### Lattice parameter a, formation energy and lattice parameter b of crystals of space group C2/m that contain germanium

This table covers 10 crystals of space group C2/m that contain germanium. Their lattice parameter a, formation energy and lattice parameter b were calculated in SIESTA at the PBE level.

| crystal | a (Å) | formation energy (eV/atom) | b (Å) |
|---|---|---|---|
| ZrHf2GeO8 | 12.5489 | -2.792 | 3.51 |
| Hf2NbGeO8 | 11.8667 | -2.595 | 3.57 |
| Hf2GeSnO8 | 12.6830 | -2.280 | 3.49 |
| Ge6SeS5 | 12.3396 | -0.336 | 5.52 |
| ZrTi2MoGe4 | 12.7228 | -0.304 | 3.73 |
| Si2Ge | 13.0937 | 0.018 | 3.95 |
| Ga4Ge3 | 12.1514 | 0.128 | 4.09 |
| In3Ge2 | 18.0170 | 0.143 | 3.94 |
| Ge3Sn4 | 13.5139 | 0.185 | 4.40 |
| Si4Ge3 | 13.5855 | 0.384 | 3.63 |

As the formation energy rises, the lattice parameter a mostly rises too, though not in every case. Compare Ga4Ge3 and Hf2GeSnO8: Ga4Ge3 has the higher formation energy, 0.128 eV/atom against -2.280 eV/atom, yet its lattice parameter a of 12.1514 Å is smaller than the 12.6830 Å found for Hf2GeSnO8.

Of all entries, Si4Ge3 has the highest formation energy, at 0.384 eV/atom, and ZrHf2GeO8 the lowest, at -2.792 eV/atom. For the 3 crystals that contain oxygen, the mean formation energy is -2.556 eV/atom, compared with 0.031 eV/atom for all other entries.